## Exercise: formation energy, mean nearest-neighbour distance and band gap of crystals that contain potassium

The formation energy, mean nearest-neighbour distance and band gap of 10 crystals that contain potassium are given below. These values come from calculations with LDA in the unnamed code.

```
crystal            formation energy (eV/atom)  mean nearest-neighbour distance (Å)  band gap (eV)
KNa3Ga6 (I4mm)                          −0.12                                2.723          0.000
KTiSeS (Pmm2)                           −1.08                                2.503          0.000
KNaGa3 (I4/mmm)                         −0.14                                2.762          0.000
CsK4 (C2/m)                              0.01                                4.345          0.000
K2Ga3 (I4/mmm)                          −0.19                                2.804          0.227
K3NaGa6 (I4mm)                          −0.17                                2.782          0.427
K2TaNbO6 (P4/mmm)                       −2.95                                2.139          1.613
K2TaNbO6 (I4mm)                         −2.95                                2.115          1.816
KNaTaNbO6 (R3)                          −2.90                                2.058          2.268
KLiTaNbO6 (R3)                          −2.89                                1.989          2.837
```

A tendency appears when we sort by the mean nearest-neighbour distance. As the mean nearest-neighbour distance becomes larger, the formation energy mostly becomes higher. An exception to the trend: K2Ga3 has a larger mean nearest-neighbour distance than KNa3Ga6 (2.804 Å against 2.723 Å), but a lower formation energy (−0.19 eV/atom against −0.12 eV/atom). For CsK4 the mean nearest-neighbour distance is 4.345 Å, the largest value in the table. For KLiTaNbO6 it is 1.989 Å, the smallest value.

We note that LDA usually underestimates band gaps compared with measurement.